Here we give the density of states near the Fermi level and work function of 11 films that contain lead. The values come from PBE calculations in VASP. We did not relax the structures again. They had been relaxed with PBEsol before.

| crystal | crystal structure | film | DOS within 0.2 eV of the Fermi level (states/eV per atom) | work function (eV) |
|---|---|---|---|---|
| Ba6SiGe3Pb2(010) | – | 8 Å, Pb at the surface | 1.0 | 3.11 |
| AuRhPb4(100) | I422 | 13.9 Å | 0.5 | 3.71 |
| GaSn2Pb2(100) | P2/c | 12.2 Å | 0.4 | 3.74 |
| Co3Ru3Si3Ge2Pb(100) | – | 14 Å, Pb at the surface | 0.6 | 3.81 |
| AlPb(100) | C2/m | 10.6 Å | 0.6 | 3.86 |
| PdPb2(101) | I4/mcm | 11.1 Å | 0.5 | 3.98 |
| InPb4Te5(100) | I4/mmm | 9.0 Å | 0.1 | 3.98 |
| Sn3Pb2Sb5(100) | – | 15 Å, Pb at the surface | 0.4 | 3.99 |
| Ge2SnPb2C(100) | I-4m2 | 6.2 Å | 0.4 | 4.05 |
| Fe2RuPb(110) | Heusler | 8.7 Å | 1.1 | 4.25 |
| SiGe2Pb(11-20) | R3m | 6.2 Å | 0.5 | 4.62 |

No clear pattern connects the density of states near the Fermi level with the work function in this table.